## Point defects in crystals that contain hafnium: outward shift of the neighbours, maximum shift of a host atom and density of states near the Fermi level

The table lists the outward shift of the neighbours, maximum shift of a host atom and density of states near the Fermi level of 13 point defects in crystals that contain hafnium, calculated with r2SCAN+D3(BJ) in the unnamed plane-wave code.

```
crystal      crystal structure                                                defect  mean outward shift of neighbours (Å)  max. shift of a host atom (Å)  DOS within 0.4 eV of the Fermi level (states/eV per atom)
HfTaTeSe3                   Pm            Se vacancy (site 4 of 6), cell of 23 atoms                                -0.056                          0.088                                                      0.474
ZrHfTe2S2                 P3m1                   Hf-on-Zr antisite, cell of 24 atoms                                -0.034                          0.035                                                      0.122
Hf2TeSe2S                   Pm      S-on-Se antisite (site 2 of 2), cell of 24 atoms                                -0.016                          0.024                                                      0.053
HfNb2SnS8                 P3m1             S vacancy (site 2 of 8), cell of 47 atoms                                 0.003                          0.026                                                      0.412
Hf5Te3Se7                 P3m1            Se vacancy (site 7 of 7), cell of 59 atoms                                 0.003                          0.048                                                      0.217
ZrHf2Nb2S10                 Cm     Hf-on-Nb antisite (site 1 of 2), cell of 30 atoms                                 0.028                          0.081                                                      0.233
Zr2HfNbTe8                C2/m                   Te-on-Zr antisite, cell of 24 atoms                                 0.064                          0.107                                                      0.377
CaMgHf2P4               P4/mmm                   Mg-on-Hf antisite, cell of 64 atoms                                 0.074                          0.117                                                      0.250
ZrHfTe2Se2                P3m1                   Te-on-Zr antisite, cell of 24 atoms                                 0.082                          0.162                                                      0.081
HfPtTe2Se2                P3m1                          Hf vacancy, cell of 23 atoms                                 0.102                          0.370                                                      0.297
Hf4TiSe8S2                P3m1            Se vacancy (site 3 of 8), cell of 44 atoms                                 0.297                          0.319                                                      0.212
Hf3TaSe6S2                P2/m  Se vacancy (next to 1 Hf and 2 Ta), cell of 35 atoms                                 0.414                          0.493                                                      0.241
Hf2Te3S                   C2/m                           S vacancy, cell of 35 atoms                                 0.433                          0.481                                                      0.301
```

Crystals with a larger maximum shift of a host atom mostly have a larger outward shift of the neighbours as well. An exception: the Se vacancy in HfTaTeSe3, with a larger maximum shift of a host atom than the S vacancy in HfNb2SnS8 (0.088 Å against 0.026 Å), has an outward shift of the neighbours of -0.056 Å, which is smaller than the 0.003 Å of the S vacancy in HfNb2SnS8. In the table, the Se vacancy in Hf3TaSe6S2 has the largest maximum shift of a host atom, at 0.493 Å, and the S-on-Se antisite in Hf2TeSe2S has the smallest maximum shift of a host atom, at 0.024 Å.